For each of 18 crystals that contain tantalum, the table shows the Debye temperature, density of states near the Fermi level, density and elastic constant C11. These figures were computed with PBEsol, using VASP.

```
crystal             elastic Debye temperature (K)  DOS within 0.2 eV of the Fermi level (states/eV per atom)  density (g/cm³)  C11 (GPa)
Ta2AsP (P-6m2)                                422                                                        0.2            11.95      288.0
TaSe4 (P4/mcc)                                261                                                        0.3             7.49      121.8
HfTaC2 (P4/nmm)                               582                                                        0.3            13.80      571.6
TaZn3 (Cu3Au type)                            374                                                        0.3            10.80      225.4
ZrTaN2 (P-6m2)                                584                                                        0.4            11.28      563.6
TaAl3Ni2 (P4/mmm)                             467                                                        0.4             7.94      289.6
TaAl5CuMo (P4/mmm)                            507                                                        0.4             6.62      229.0
Ta2VCN2 (P3m1)                                636                                                        0.5            12.33      603.3
TaNi2Si2 (I4/mmm)                             428                                                        0.5             9.35      282.6
TaMoC2 (P-6m2)                                607                                                        0.5            11.65      566.0
TaNbN (P4/nmm)                                441                                                        0.5            12.40      465.6
TiTaRuW (F-43m)                               332                                                        0.5            13.96      388.9
TiTaN2 (P-3m1)                                689                                                        0.5            10.49      559.4
TaWGe (P3m1)                                  278                                                        0.6            14.27      252.2
TaWN (P3m1)                                   362                                                        0.6            16.57      448.6
TaRhRu2 (P4/mmm)                              449                                                        1.0            14.13      434.4
Ta3W (P4/mmm)                                 266                                                        1.0            17.65      334.7
TaNb6 (I4/mmm)                                239                                                        1.5            10.02      267.8
```

As a rule here, the elastic constant C11 is higher in crystals whose Debye temperature is higher. TaAl5CuMo and TiTaRuW go against this. Although TaAl5CuMo has the higher Debye temperature of the two (507 K and 332 K), its elastic constant C11 of 229.0 GPa is lower than the 388.9 GPa of TiTaRuW. Likewise, TaZn3 has a higher Debye temperature than Ta3W (374 K against 266 K), while its elastic constant C11 is lower (225.4 GPa against 334.7 GPa). The Debye temperature of TaSe4 is 261 K, close to the 266 K of Ta3W. The elastic constant C11, however, is 121.8 GPa for TaSe4 and 334.7 GPa for Ta3W.